Results for crystals that contain vanadium: elastic constant C12, Young's modulus, formation energy and elastic constant C33

The table lists the elastic constant C12, Young's modulus, formation energy and elastic constant C33 of 15 crystals that contain vanadium, as calculated with MACE-MPA-0 in MACE.

| crystal | structure | C12 (GPa) | Young's modulus (GPa) | formation energy (eV/atom) | C33 (GPa) |
|---|---|---|---|---|---|
| VCoNiSi6 | I4mm | 94 | 148.9 | -0.30 | 199 |
| V6PdPt | P4/mmm | 131 | 162.2 | -0.19 | 237 |
| VGaC2 | P6_3mc | 138 | 164.4 | 0.29 | 239 |
| TiVFe2 | P4/mmm | 106 | 209.0 | -0.27 | 284 |
| VCr3Si4 | R3 | 109 | 232.6 | -0.35 | 333 |
| TaVW2 | P4/mmm | 255 | 244.2 | -0.04 | 444 |
| VMnP2 | P-3m1 | 94 | 245.8 | -0.66 | 333 |
| HfVWC2 | R3m | 167 | 261.2 | -0.37 | 412 |
| HfNbV2N4 | P4/mmm | 227 | 271.3 | -1.17 | 386 |
| Ta5V5N12 | P321 | 161 | 297.6 | -1.06 | 336 |
| HfTi2V2N5 | R3m | 146 | 303.3 | -1.46 | 375 |
| TaV2MoP4 | P-6m2 | 127 | 320.2 | -0.78 | 392 |
| TiNbVN3 | P3m1 | 162 | 321.0 | -1.26 | 337 |
| Zr2VCN2 | I4mm | 148 | 336.7 | -1.17 | 472 |
| ZrHf2VN4 | P3m1 | 142 | 345.0 | -1.52 | 494 |

Crystals with a higher formation energy mostly have a lower Young's modulus. An exception is seen for TaVW2 and VCoNiSi6: TaVW2 has the higher formation energy of the two (-0.04 eV/atom against -0.30 eV/atom), yet its Young's modulus is higher (244.2 GPa against 148.9 GPa). At the top of the range in formation energy stands VGaC2 with 0.29 eV/atom. At the bottom stands ZrHf2VN4 with -1.52 eV/atom. A mean formation energy of -1.27 eV/atom is found for the 6 crystals that contain nitrogen. For the others, the mean is -0.30 eV/atom.